# Minimum direct gap, lattice parameter a, refractive index and birefringence of crystals of space group P6_3/mmc

The following table gives minimum direct gap, lattice parameter a, refractive index and birefringence for 8 crystals of space group P6_3/mmc, as calculated by the unnamed code at the r2SCAN+D3(BJ)-ATM level.

```
crystal  minimum direct gap (eV)   a (Å)  long-wavelength refractive index  birefringence, extraordinary less ordinary index
LiScO2                     4.381  3.1858                              1.86                                             -0.27
LaAgO2                     3.414  3.8093                              2.12                                             -0.06
YCuO2                      3.019  3.5223                              2.16                                             -0.16
LiO                        2.864  3.0964                              1.70                                              0.31
AlCuO2                     2.817  2.8362                              2.30                                             -0.36
LaCuO2                     2.760  3.8402                              2.14                                             -0.14
CuScO2                     2.574  3.2053                              2.35                                             -0.19
ScAuO2                     2.335  3.2261                              2.58                                             -0.28
```

Crystals with a higher refractive index tend to have a smaller minimum direct gap. LaAgO2 and LiO do not follow this tendency. The refractive index of LaAgO2 is higher (2.12 vs. 1.70), yet its minimum direct gap is larger than that of LiO (3.414 eV vs. 2.864 eV). The largest value of minimum direct gap belongs to LiScO2 (4.381 eV), the smallest to ScAuO2 (2.335 eV).